Listed below are the outward shift of the neighbours and defect formation energy of 8 point defects in crystals that contain hafnium. All values were calculated at the MACE-MPA-0 level, with MACE used throughout.

```
crystal     crystal structure                                                                       defect  mean outward shift of neighbours (Å)  defect formation energy (eV)
ZrHf3O8                  Pmm2                                   Hf vacancy (site 1 of 2), cell of 23 atoms                                   0.3                         15.86
HfSO                    P2_13                                                  O vacancy, cell of 23 atoms                                   0.1                          5.88
HfTi2NbO8                Cmm2                                    O vacancy (site 1 of 4), cell of 23 atoms                                   0.2                          6.20
ZrHfC2                   R-3m  Zr-on-Hf antisite, +1% biaxial strain in the (0001) plane, cell of 32 atoms                                   0.0                          0.28
HfV2              cubic Laves                                           V-on-Hf antisite, cell of 24 atoms                                  -0.1                          0.26
Hf3P2                    Pnma                                   Hf vacancy (site 1 of 3), cell of 39 atoms                                   0.0                          2.58
HfNbN2                  P-3m1                                                 Nb vacancy, cell of 31 atoms                                   0.1                          2.26
Zr3Hf2TiN6               P3m1                                   Hf vacancy (site 2 of 2), cell of 47 atoms                                   0.1                          2.99
```

The highest defect formation energy in the table is found for the Hf vacancy in ZrHf3O8 (15.86 eV), and the lowest for the V-on-Hf antisite in HfV2 (0.26 eV). A larger outward shift of the neighbours is, in most cases, accompanied by a higher defect formation energy. The Nb vacancy in HfNbN2 goes against this: its outward shift of the neighbours is larger than that of the Hf vacancy in Hf3P2 (0.1 Å against 0.0 Å), yet its defect formation energy is lower (2.26 eV against 2.58 eV). For the 3 entries that contain oxygen, the defect formation energy averages 9.31 eV. The remaining entries average 1.67 eV.

The defects are treated as neutral, and their energies refer to atoms exchanged with the pure elements.